For 13 point defects in crystals that contain germanium I calculated the distance to the site's neighbours and change in volume per atom with PET-MAD-S 1.6, using UPET 0.3.1. The results are in the table.

| crystal | crystal structure | defect | mean distance to neighbours (Å) | change in volume (%) |
|---|---|---|---|---|
| Al6Ge5 | R-3c | Si-doped, cell of 44 atoms | 2.540 | -0.19 |
| SiGe5 | I-4m2 | Al-doped, cell of 30 atoms | 2.456 | 0.69 |
| Si3Ge2 | R3m | B-doped, cell of 30 atoms | 2.099 | -2.78 |
| Ta2NbGe6 | C222 | Al-doped, cell of 36 atoms | 2.780 | 0.01 |
| GaIn3GeTe5 | Imm2 | Bi-doped, cell of 30 atoms | 3.026 | 0.18 |
| Si3Ge3N8 | R-3m | Sb-doped, cell of 28 atoms | 1.964 | 4.29 |
| Si2GeSn | P-4m2 | As-doped, +2.4% biaxial strain in the (001) plane, cell of 32 atoms | 2.493 | 0.01 |
| Si9Ge | R3m | 11.1% As | 2.425 | 1.35 |
| ZnGeAs2 | I-42d | Ga-doped, cell of 40 atoms | 2.448 | -0.20 |
| SiGe11 | Cm | Sb-doped, cell of 24 atoms | 2.629 | 2.79 |
| Ge | P6_3/mmc | 3.12% Ga, −3% biaxial strain in the (0001) plane | 2.413 | -0.08 |
| Ge3Sn | P-4m2 | 8.33% Al | 2.476 | -0.28 |
| WSiGe | I4mm | Bi-doped, cell of 27 atoms | 2.780 | 3.29 |

The change in volume per atom ranges from -2.78 % for B-doped Si3Ge2 to 4.29 % for Sb-doped Si3Ge3N8. The change in volume per atom and the distance to the site's neighbours do not appear to be related in any clear way here.